The table below lists the minimum direct gaps of 19 crystals that contain barium, calculated with PW91 in GPAW. Note the two steps: the structures were relaxed with PBE, and the properties were calculated afterwards with a different method. The column with the mean atomic mass was not calculated in the simulations but taken from the formula of each crystal.

| crystal | minimum direct gap (eV) | mean atomic mass (u) |
|---|---|---|
| BaSr2MgSi2O8 (P-3m1) | 4.977 | 37 |
| BaSr2MgGe2O8 (P-3m1) | 3.762 | 44 |
| BaCaZr2O6 (Imm2) | 3.723 | 46 |
| Ba2HfO4 (I4/mmm) | 3.682 | 74 |
| BaCaZr2O6 (Pmm2) | 3.577 | 46 |
| Ba2MgBr6 (P-3m1) | 3.314 | 86 |
| BaZrO3 (cubic perovskite) | 3.205 | 55 |
| BaCaTi2O6 (Pmm2) | 2.647 | 37 |
| Ba2TiSnO6 (Amm2) | 2.351 | 54 |
| Ba2ZrTiO6 (P4/mmm) | 2.304 | 51 |
| BaTiO3 (P4mm) | 2.254 | 47 |
| BaSr2MgSn2O8 (P-3m1) | 2.210 | 50 |
| BaLi2SnSe4 (I-42m) | 1.592 | 73 |
| Ba2ZrPbO6 (P4/mmm) | 1.536 | 67 |
| Ba2HfS4 (I4/mmm) | 1.009 | 83 |
| BaCu2PBr (I4mm) | 0.699 | 75 |
| BaCu2PI (I4mm) | 0.660 | 84 |
| BaMg2Bi2 (P-3m1) | 0.526 | 121 |
| BaAg2SnSe4 (I222) | 0.406 | 98 |

The largest minimum direct gap in the table belongs to BaSr2MgSi2O8 and the smallest minimum direct gap to BaAg2SnSe4. If you compare the minimum direct gap and the mean atomic mass column, you will see that a larger minimum direct gap mostly goes with a lower mean atomic mass.

One exception is Ba2HfO4, whose minimum direct gap of 3.682 eV is larger than the 2.254 eV of BaTiO3, whilst its mean atomic mass, 74 u, is higher than 47 u. On average, the minimum direct gap is 3.019 eV for the 12 crystals that contain oxygen. For the remaining crystals it is 1.172 eV. The series BaSr2MgSi2O8 4.977 eV, BaSr2MgGe2O8 3.762 eV, BaSr2MgSn2O8 2.210 eV replaces one element by the next one down its group, and each replacement lowers the minimum direct gap.

Keep in mind that these results do not show whether every crystal here can actually be made, and some are known only from calculations.